This table covers 14 sheets that contain chlorine. For each crystal it gives minimum direct gap and energy above the bulk. The values come from PBE+D3(BJ) calculations run in VASP.

```
crystal             form  minimum direct gap (eV)  energy above the bulk (J/m²)
Hf2PS2Cl        2 layers                     0.29                         0.412
PdPtCl4     single layer                     1.26                         0.371
TiZnCl2O2       2 layers                     1.74                         0.246
LaNbN2Cl2   single layer                     1.85                         0.283
ZrPCl       single layer                     2.07                         0.355
Hf2BrN2Cl   single layer                     2.47                         0.302
NaBiCl4         2 layers                     2.93                         0.183
MgCdBr2Cl2      3 layers                     3.52                         0.204
ScCl3           3 layers                     3.82                         0.191
YScCl6          2 layers                     4.13                         0.177
LuYCl6          4 layers                     4.81                         0.169
YCl3        single layer                     5.00                         0.156
AlCl3           2 layers                     5.39                         0.192
BeCl2           2 layers                     6.29                         0.231
```

The minimum direct gap and the energy above the bulk mostly move in opposite directions. Where the minimum direct gap is larger, the energy above the bulk is usually lower. BeCl2 and NaBiCl4 are an example of an exception. Although the minimum direct gap of BeCl2 is larger, at 6.29 eV against 2.93 eV, its energy above the bulk is higher, at 0.231 J/m² against 0.183 J/m². Of all crystals in the table, BeCl2 has the largest minimum direct gap, with 6.29 eV. Hf2PS2Cl has the smallest, with 0.29 eV. The 3 crystals that contain yttrium have a mean minimum direct gap of 4.65 eV. The other crystals have a mean minimum direct gap of 2.88 eV.